For each of 6 crystals that contain bismuth the table gives bulk modulus, volume per atom, shear modulus and Debye temperature from PBE calculations run in VASP 6.6.1.

```
crystal           bulk modulus (GPa)  volume per atom (Å³)  shear modulus (GPa)  elastic Debye temperature (K)
PtBi (NiAs type)                 107                 23.66                29.69                            169
Al3BiSbP (P3m1)                   52                 27.76                27.19                            272
AlWBi (I4mm)                     121                 18.94                83.81                            323
CaSnBi2O6 (R-3)                   70                 15.62                43.71                            327
Nb6BiSb (Pm-3)                   166                 18.93                74.43                            345
Na6BiSbO8 (P2)                    63                 13.21                40.61                            411
```

In this table, a larger volume per atom usually comes with a lower Debye temperature. The tendency fails for Al3BiSbP compared with PtBi. Its volume per atom is larger (27.76 Å³ against 23.66 Å³), but its Debye temperature is higher (272 K against 169 K). The volume per atom ranges from 13.21 Å³ for Na6BiSbO8 to 27.76 Å³ for Al3BiSbP.